## Table of volumes per atom for crystals of space group P6/mmm

In the following table, 9 crystals of space group P6/mmm are compared by their volumes per atom, as calculated with PBE in VASP 6.6.1. As a quantity determined by the formula, the mean atomic mass is not among the calculated results. With PBE, calculated volumes tend to be slightly too large, which makes densities slightly too low.

| crystal | volume per atom (Å³) | mean atomic mass (u) |
|---|---|---|
| Ge3Te2S | 39.4 | 84 |
| K3TbTe2 | 37.0 | 89 |
| Mg3GeN | 23.0 | 32 |
| Sc3BP2 | 21.8 | 35 |
| Ti2TaSi3 | 15.6 | 60 |
| Mg3ZrN2 | 13.4 | 32 |
| ZnC4 | 12.3 | 23 |
| HfB5C2 | 8.6 | 32 |
| TiH4 | 6.6 | 10 |

There is a general tendency for the volume per atom to be larger when the mean atomic mass is higher. The tendency does not hold for Ti2TaSi3 and Mg3GeN: Ti2TaSi3 has the higher mean atomic mass of the two, 60 u against 32 u, but its volume per atom, 15.6 Å³, is smaller than that of Mg3GeN, 23.0 Å³. Values of the volume per atom extend from 39.4 Å³ in the case of Ge3Te2S to 6.6 Å³ in the case of TiH4.